Calculated elastic constant C12, maximum zone-centre phonon frequency without LO shift and elastic constant C13 for crystals that contain titanium

Below you find the elastic constant C12, maximum zone-centre phonon frequency without LO shift and elastic constant C13 of 16 crystals that contain titanium. None of these values were measured. They were calculated with SevenNet-0 in SevenNet 0.13.0. One column is different from the others. The mean atomic mass comes from the formula, not from the calculations.

| crystal | structure | C12 (GPa) | mean atomic mass (u) | max. phonon at Γ, no LO shift (cm⁻¹) | C13 (GPa) |
|---|---|---|---|---|---|
| Ti2CoRuSb2 | R3m | 107 | 83 | 183 | 104 |
| Ti2CoCu | P4/mmm | 133 | 55 | 224 | 115 |
| TiMoGe | R3m | 132 | 72 | 296 | 152 |
| Ti4TeO3 | P-6m2 | 160 | 46 | 354 | 135 |
| TiAl8Co4 | I4/mmm | 100 | 38 | 400 | 80 |
| TiCdSO2 | P4/mmm | 110 | 45 | 428 | 53 |
| Hf2Ti2VN5 | R3m | 188 | 57 | 538 | 219 |
| Ti4Fe2CN | P-3m1 | 128 | 41 | 545 | 97 |
| Hf2Ti2TaN5 | R3m | 204 | 70 | 560 | 251 |
| Ti2Mo2SiC3 | P6_3/mmc | 193 | 44 | 583 | 191 |
| HfTiC2 | R3m | 153 | 63 | 610 | 144 |
| TiCu2SnO6 | R3 | 147 | 39 | 619 | 66 |
| TiAl2BiO6 | R3 | 136 | 41 | 676 | 88 |
| ZrTiZn2O6 | R3 | 107 | 37 | 687 | 46 |
| HfTiPb2O6 | R3m | 103 | 74 | 773 | 71 |
| BaSrHfTiO6 | P4/nmm | 105 | 55 | 842 | 91 |

Now compare the elastic constant C12 with the elastic constant C13. Crystals with a higher elastic constant C12 mostly have a higher elastic constant C13 as well. This is a tendency, not a strict rule. Be careful with this trend. For TiCu2SnO6, the elastic constant C12 is 147 GPa and the elastic constant C13 is 66 GPa. For Ti2CoRuSb2, the elastic constant C12 is 107 GPa and the elastic constant C13 is 104 GPa. Here the higher elastic constant C12 comes with an elastic constant C13 that is lower. The elastic constant C12 is highest for Hf2Ti2TaN5. Its value is 204 GPa. The elastic constant C12 is lowest for TiAl8Co4. Its value is 100 GPa.

Keep one limit in mind. These calculations do not show whether all of these crystals can be made. Some are known only on paper.